# Computed values for crystals that contain aluminium: cohesive energies

Calculated with PBEsol in VASP 6.6.1, the cohesive energies of 13 crystals that contain aluminium are set out below. Before these calculations, the crystal structures were relaxed with r2SCAN. Mean atomic masses are taken from the formulae and do not come from the calculations.

| crystal | structure | cohesive energy (eV/atom) | mean atomic mass (u) |
|---|---|---|---|
| AlInSbAs | P3m1 | 3.4 | 84.6 |
| Al2In2SbAs3 | Amm2 | 3.5 | 78.8 |
| ZnAlPSe | R3m | 3.7 | 50.6 |
| AlAgSe2 | P3m1 | 3.7 | 73.2 |
| AlAgS2 | P3m1 | 4.1 | 49.7 |
| Al3InP4 | Amm2 | 4.2 | 40.0 |
| AlCuS2 | R-3m | 4.4 | 38.7 |
| AlP | wurtzite | 4.4 | 29.0 |
| BeAl2SiP4 | I-42m | 4.5 | 26.9 |
| LiAlO2 | P4_12_12 | 5.8 | 16.5 |
| AlN | rock salt | 6.0 | 20.5 |
| AlN | zinc blende | 6.1 | 20.5 |
| AlN | wurtzite | 6.1 | 20.5 |

- Averaged over the 3 crystals that contain nitrogen, the cohesive energy is 6.1 eV/atom. For the others the mean is 4.2 eV/atom.
- There is a general tendency for a higher mean atomic mass to be accompanied by a lower cohesive energy.
- The tendency does not hold for AlN (zinc blende) and LiAlO2. Here the crystal with the higher mean atomic mass, AlN (zinc blende) (20.5 u against 16.5 u), has the higher cohesive energy (6.1 eV/atom against 5.8 eV/atom).